Calculated change in volume per atom and density of states near the Fermi level of point defects in crystals that contain zirconium

This table holds 6 point defects in crystals that contain zirconium. Each row gives the change in volume per atom and density of states near the Fermi level, calculated with PBEsol in Quantum ESPRESSO.

| crystal | crystal structure | defect | change in volume (%) | DOS within 0.4 eV of the Fermi level (states/eV per atom) |
|---|---|---|---|---|
| Zr3Ti2Si3 | P6_3/mcm | W-doped, cell of 32 atoms | -0.5 | 0.6 |
| Zr2Hf3N5 | R-3m | 20% Cl | 11.5 | 0.4 |
| Zr2TiN3 | Immm | 6.67% O | 0.2 | 0.4 |
| ZrNi2 | cubic Laves | 12.5% Sc | -0.3 | 1.0 |
| ZrV2 | cubic Laves | 25% Ti | -2.3 | 1.7 |
| Zr4TiN5 | R-3m | 20% S | 9.2 | 0.4 |

As a rule, a larger change in volume per atom comes with a lower density of states near the Fermi level. The rule is a tendency, not a law. An exception is ZrNi2 with 12.5% Sc against W-doped Zr3Ti2Si3. Its change in volume per atom is larger (-0.3 % against -0.5 %), yet its density of states near the Fermi level is higher (1.0 states/eV per atom against 0.6 states/eV per atom). Group the crystals. Those that contain nitrogen (3 of them) average 7.0 % in change in volume per atom. The remaining ones average -1.0 %.